**Computed volume per atom and elastic constant C44 for crystals of space group I-4m2 that contain tin**

The table below lists the volume per atom and elastic constant C44 of 6 crystals of space group I-4m2 that contain tin. All values were calculated with PBEsol in the unnamed code.

```
crystal    volume per atom (Å³)  C44 (GPa)
CuAg2Sn                    16.8      37.46
CaCoNiSn2                  19.7      15.66
Hf2SiSnO8                  11.9      53.32
Sn4Pb                      36.3      21.81
SiGeSn2O8                  11.1      71.51
Si4SnC5                    11.3     192.04
```

Crystals with a larger volume per atom generally had a lower elastic constant C44. A comparison of Sn4Pb and CaCoNiSn2 gave a contrary result: Sn4Pb had a larger volume per atom (36.3 Å³, against 19.7 Å³ for CaCoNiSn2), but its elastic constant C44 was higher (21.81 GPa, against 15.66 GPa). For SiGeSn2O8 and Si4SnC5, the volume per atom nearly coincided (11.1 Å³ against 11.3 Å³), but the elastic constant C44 did not (71.51 GPa against 192.04 GPa).